## Band gaps of crystals that contain indium

Calculations with revPBE in VASP 6.6.1 gave the band gaps of 9 crystals that contain indium, which are collected in the table. Before these calculations, the structures were relaxed with PBEsol, which is not the method used here. Unlike the other columns, the mean atomic mass was not calculated but derived from the formula.

| crystal | mean atomic mass (u) | band gap (eV) |
|---|---|---|
| ScZnInO4 (R3m) | 41.31 | 2.0 |
| Sc2GaIn2N5 (R3m) | 45.93 | 1.1 |
| ZnIn2O4 (spinel) | 51.29 | 1.4 |
| In2O3 (R-3c) | 55.53 | 1.3 |
| CuInS2 (I-42d) | 60.62 | 0.2 |
| In2Ni6BiSb (Pmm2) | 91.25 | 0.0 |
| SrInGe (Pnma) | 91.69 | 0.0 |
| MnInNiIr (F-43m) | 105.17 | 0.0 |
| InPdSn2 (P-3m1) | 114.66 | 0.0 |

A higher mean atomic mass mostly goes together with a smaller band gap in this table. One departure from this concerns ZnIn2O4 and Sc2GaIn2N5. Although the mean atomic mass of ZnIn2O4 is higher, at 51.29 u against 45.93 u, its band gap is larger, at 1.4 eV against 1.1 eV. The 3 crystals that contain oxygen have a mean band gap of 1.6 eV. The others have a mean of 0.2 eV. These results say nothing about whether every crystal listed can be synthesised. Several exist only on paper.